The table lists density of states near the Fermi level and work function for 12 films with (100) faces. All values were calculated with PBEsol in VASP 6.6.1. Structure relaxation used a different method: PBE.

<table>
<tr><th>crystal</th><th>crystal structure</th><th>film</th><th>DOS within 0.2 eV of the Fermi level (states/eV per atom)</th><th>work function (eV)</th></tr>
<tr><td>WMoSi4(100)</td><td>C2/m</td><td>7.9 Å</td><td>0.567</td><td>4.52</td></tr>
<tr><td>CuS2(100)</td><td>Pnnm</td><td>11.8 Å</td><td>0.454</td><td>5.25</td></tr>
<tr><td>WMo(100)</td><td>Cmmm</td><td>11.1 Å</td><td>0.909</td><td>4.12</td></tr>
<tr><td>TiNbB2(100)</td><td>Pmn2_1</td><td>9.3 Å</td><td>0.541</td><td>3.94</td></tr>
<tr><td>TiTaSi2(100)</td><td>–</td><td>7 Å, Ta at the surface</td><td>0.691</td><td>4.09</td></tr>
<tr><td>Ta6SiC5(100)</td><td>–</td><td>10 Å, Ta at the surface</td><td>0.375</td><td>4.00</td></tr>
<tr><td>FeCoPd(100)</td><td>I4mm</td><td>5.8 Å</td><td>0.853</td><td>4.69</td></tr>
<tr><td>TiSiGe(100)</td><td>Fdd2</td><td>6.2 Å</td><td>0.777</td><td>4.08</td></tr>
<tr><td>Li2Mg(100)</td><td>Cmcm</td><td>9.8 Å</td><td>0.546</td><td>3.54</td></tr>
<tr><td>Ag3Pd(100)</td><td>–</td><td>10 Å, Pd at the surface</td><td>0.293</td><td>4.62</td></tr>
<tr><td>TaWSi2GeC(100)</td><td>–</td><td>8 Å, C at the surface</td><td>0.528</td><td>4.58</td></tr>
<tr><td>TiSi(100)</td><td>–</td><td>7 Å, Ti at the surface</td><td>0.732</td><td>3.96</td></tr>
</table>

Knowing the work function of a crystal here says little about its density of states near the Fermi level. Mean work function: 4.02 eV for the 4 crystals that contain titanium, 4.42 eV for all others. Ta6SiC5(100) and TiSi(100) match closely in work function (4.00 eV, 3.96 eV). They part clearly in density of states near the Fermi level (0.375 states/eV per atom, 0.732 states/eV per atom).